# Results for crystals of space group Cm: band gaps

This table contains calculated values of band gaps for 8 crystals of space group Cm. The calculations used revPBE+D3(BJ) and were carried out in CP2K 2026.2. Structural relaxation was performed separately, with PBE+D3(BJ). Unlike the other quantities, the mean atomic mass requires no calculation of the crystal. It is fixed by the formula.

```json
[
  {"crystal": "Bi3SbTe6", "band gap (eV)": 0.168, "mean atomic mass (u)": 151.43},
  {"crystal": "BiSbTe3", "band gap (eV)": 0.000, "mean atomic mass (u)": 142.71},
  {"crystal": "BiSb3Te6", "band gap (eV)": 0.000, "mean atomic mass (u)": 133.99},
  {"crystal": "BiSb3Te4S2", "band gap (eV)": 0.150, "mean atomic mass (u)": 114.88},
  {"crystal": "In2TeSe", "band gap (eV)": 0.279, "mean atomic mass (u)": 109.05},
  {"crystal": "Ga3In3Te2Se4", "band gap (eV)": 0.448, "mean atomic mass (u)": 93.73},
  {"crystal": "In6Se5S", "band gap (eV)": 0.425, "mean atomic mass (u)": 92.99},
  {"crystal": "GaIn3Se4", "band gap (eV)": 0.383, "mean atomic mass (u)": 91.26}
]
```

- Mean atomic mass and band gap tend to move in opposite directions in this table.
- The tendency does not hold for Bi3SbTe6 compared with BiSb3Te6. Although the mean atomic mass of Bi3SbTe6 is higher (151.43 u against 133.99 u), its band gap, 0.168 eV, is larger than the 0.000 eV of BiSb3Te6.
- The comparison of Ga3In3Te2Se4 with GaIn3Se4 gives a further deviation. Although the mean atomic mass of Ga3In3Te2Se4 is higher (93.73 u against 91.26 u), the band gap of Ga3In3Te2Se4 is larger (0.448 eV against 0.383 eV).
- Averaged over the 4 crystals that contain indium, the band gap is 0.384 eV. Averaged over the rest, it is 0.080 eV.

Band gaps calculated with revPBE+D3(BJ) are usually smaller than measured ones.